# Results for crystals that contain zinc: calculated band gaps

The table below lists the band gaps of 6 crystals that contain zinc, calculated with PBEsol in VASP. The geometries were taken from an earlier relaxation with PBE. It should be added that the mean atomic mass follows from the formula alone and is not an outcome of the calculations.

```
crystal,mean atomic mass (u),band gap (eV)
Zn2GeO4 (I-42m),38,1.86
Zn4SiGeSn2O12 (R3),40,1.40
MgZn3CdO5 (R3m),41,0.29
ZnGeN2 (P2_1/c),42,1.39
CdZnS2 (R3m),60,1.15
ZnGaCuSb2 (Pmmm),88,0.00
```

An inverse relation between mean atomic mass and band gap is apparent. Crystals whose mean atomic mass is higher generally have a smaller band gap, though not in every case. ZnGeN2 and MgZn3CdO5 go against this tendency. ZnGeN2 has the higher mean atomic mass of the two (42 u against 41 u). Yet its band gap is larger: 1.39 eV against 0.29 eV.